# Results for crystals of space group P3m1: elastic constant C11, longitudinal speed of sound and minimum optical phonon frequency

This table lists the elastic constant C11, longitudinal speed of sound and minimum optical phonon frequency of 8 crystals of space group P3m1, calculated with MACE-MPA-0+D3(BJ) in MACE.

```
crystal     C11 (GPa)  longitudinal speed of sound (km/s)  min. optical phonon at Γ (cm⁻¹)
GaInSb2            77                               3.702                            38.66
Zn3Cd3Se5S         79                               3.850                            19.99
MgBeHg2S4          74                               3.894                            12.21
Mg2Cd4SeS5         80                               4.223                            19.04
Mg3ZnSe4           79                               4.544                            38.12
MgZnCdS3           94                               4.889                            39.43
YGaO3             230                               5.106                           103.18
GaBSbP            152                               5.183                            81.00
```

YGaO3 comes out on top for elastic constant C11 with 230 GPa, while MgBeHg2S4 sits at the bottom with 74 GPa. Crystals with a higher elastic constant C11 tend to have a higher longitudinal speed of sound as well. GaInSb2 doesn't follow this tendency: its elastic constant C11 is higher than that of MgBeHg2S4 (77 GPa against 74 GPa), yet its longitudinal speed of sound is lower (3.702 km/s against 3.894 km/s).